### Computed maximum zone-centre phonon frequency without LO shift, minimum optical phonon frequency and density of crystals that contain gold

This table gives the maximum zone-centre phonon frequency without LO shift, minimum optical phonon frequency and density of 15 crystals that contain gold. Every value was computed with PET-OMat-S using UPET 0.3.1.

| crystal | max. phonon at Γ, no LO shift (cm⁻¹) | min. optical phonon at Γ (cm⁻¹) | density (g/cm³) |
|---|---|---|---|
| AlCu2Au (Heusler) | 224.5 | 145.31 | 10.352 |
| MnAu2 (I4/mmm) | 170.4 | 101.20 | 14.718 |
| LaMgAlAu (F-43m) | 211.6 | 70.82 | 6.944 |
| AlFeAu2O4 (R-3m) | 696.4 | 63.07 | 9.629 |
| Cu5Au2 (C2/m) | 217.9 | 62.03 | 12.311 |
| NaAu (Fd-3m) | 189.5 | 48.73 | 8.854 |
| Ag5AuSn2 (Pmm2) | 133.5 | 34.37 | 10.401 |
| InCu2AuSn2 (I4mm) | 165.8 | −27.38 | 9.334 |
| Ga3Au (Pm-3n) | 207.1 | −37.67 | 8.988 |
| InNiAu (P6_3/mmc) | 185.5 | −40.29 | 11.959 |
| CrAuS2 (P-3m1) | 266.2 | −53.90 | 7.454 |
| NiAuGe2 (Pmn2_1) | 246.2 | −54.68 | 9.710 |
| In2NiCu2Au (P-6m2) | 192.6 | −55.42 | 10.278 |
| Nd2GaAu2Bi (P-6m2) | 157.3 | −74.56 | 10.591 |
| Au2P (cubic Laves) | 231.0 | −194.70 | 12.244 |

In this set, knowing the density of a crystal says little about its minimum optical phonon frequency. Similar density need not mean similar minimum optical phonon frequency: AlCu2Au (10.352 g/cm³, 145.31 cm⁻¹) and In2NiCu2Au (10.278 g/cm³, −55.42 cm⁻¹) show this. Splitting the table, the 3 crystals that contain aluminium average 93.07 cm⁻¹ in minimum optical phonon frequency, while the others average −24.36 cm⁻¹. Values of minimum optical phonon frequency range from −194.70 cm⁻¹ for Au2P up to 145.31 cm⁻¹ for AlCu2Au. In this table, a negative frequency stands for an imaginary one. Any such value shows the structure to be unstable as given.